### Results: density and product of resistivity and mean free path of crystals of space group P4/nmm

This section reports the density and product of resistivity and mean free path of 8 crystals of space group P4/nmm. The values were calculated with the unnamed code, using r2SCAN.

| crystal | density (g/cm³) | resistivity × mean free path (×10⁻¹⁶ Ω m²) |
|---|---|---|
| ZrS | 5.7 | 9.522 |
| VSiGe | 6.2 | 12.489 |
| AlCu2 | 6.4 | 6.460 |
| NbGeSb | 8.3 | 46.625 |
| NiRu | 11.0 | 4.527 |
| PdRu | 12.1 | 5.255 |
| PtRu | 17.1 | 5.551 |
| IrRu | 17.6 | 4.237 |

Of the crystals listed, NbGeSb has the largest product of resistivity and mean free path, 46.625 ×10⁻¹⁶ Ω m², and IrRu has the smallest product of resistivity and mean free path, 4.237 ×10⁻¹⁶ Ω m². In general, the product of resistivity and mean free path is smaller where the density is higher. Compare NbGeSb and ZrS: the density is higher for NbGeSb (8.3 g/cm³ against 5.7 g/cm³), whereas the product of resistivity and mean free path of NbGeSb is larger (46.625 ×10⁻¹⁶ Ω m² against 9.522 ×10⁻¹⁶ Ω m²). This does not follow the tendency. PtRu and NiRu likewise depart from the tendency. The density of PtRu is higher (17.1 g/cm³ versus 11.0 g/cm³), but its product of resistivity and mean free path of 5.551 ×10⁻¹⁶ Ω m² is larger than the 4.527 ×10⁻¹⁶ Ω m² obtained for NiRu. Descending the group for the exchanged element (NiRu 4.527 ×10⁻¹⁶ Ω m², PdRu 5.255 ×10⁻¹⁶ Ω m², PtRu 5.551 ×10⁻¹⁶ Ω m²), each step raises the product of resistivity and mean free path. The mean product of resistivity and mean free path is 4.893 ×10⁻¹⁶ Ω m² among the 4 crystals that contain ruthenium and 18.774 ×10⁻¹⁶ Ω m² among those that do not.